### Distance to the site's neighbours, density of states near the Fermi level and substitution energy computed for chromium-doped crystals

This entry recorded the distance to the site's neighbours, density of states near the Fermi level and substitution energy of 8 chromium-doped crystals. All values were calculated at the r2SCAN level with the unnamed plane-wave code.

| crystal | crystal structure | defect | mean distance to neighbours (Å) | DOS within 0.4 eV of the Fermi level (states/eV per atom) | substitution energy (eV) |
|---|---|---|---|---|---|
| W3Mo2N5 | Cm | Cr-doped, cell of 30 atoms | 2.22 | 0.5 | −1.5 |
| V15Ru | Pm-3m | Cr-doped, cell of 32 atoms | 2.54 | 1.4 | 0.2 |
| MoSi2 | I4/mmm | Cr-doped, cell of 27 atoms | 2.56 | 0.1 | 0.9 |
| W2C | P-31m | Cr-doped, cell of 27 atoms | 2.01 | 0.6 | 0.2 |
| Al5Mo | R-3c | Cr-doped, cell of 48 atoms | 2.74 | 0.2 | 1.2 |
| Pt2WMo | Pmm2 | Cr-doped, cell of 32 atoms | 2.75 | 0.6 | 0.7 |
| W3Mo2 | I4/mmm | Cr-doped, cell of 25 atoms | 2.70 | 0.5 | 0.6 |
| W2MoSi6 | Fmmm | Cr-doped, cell of 27 atoms | 2.57 | 0.1 | 0.4 |

The crystals with the higher substitution energy generally also had the larger distance to the site's neighbours. Not every crystal followed this tendency. Cr-doped MoSi2, with a substitution energy of 0.9 eV, had a higher substitution energy than Cr-doped W3Mo2 (0.6 eV), yet its distance to the site's neighbours of 2.56 Å was smaller than the 2.70 Å of Cr-doped W3Mo2. The largest distance to the site's neighbours was calculated for Cr-doped Pt2WMo, at 2.75 Å, and the smallest distance to the site's neighbours for Cr-doped W2C, at 2.01 Å. All defects were neutral. Their energies referred to atoms exchanged with the pure elements.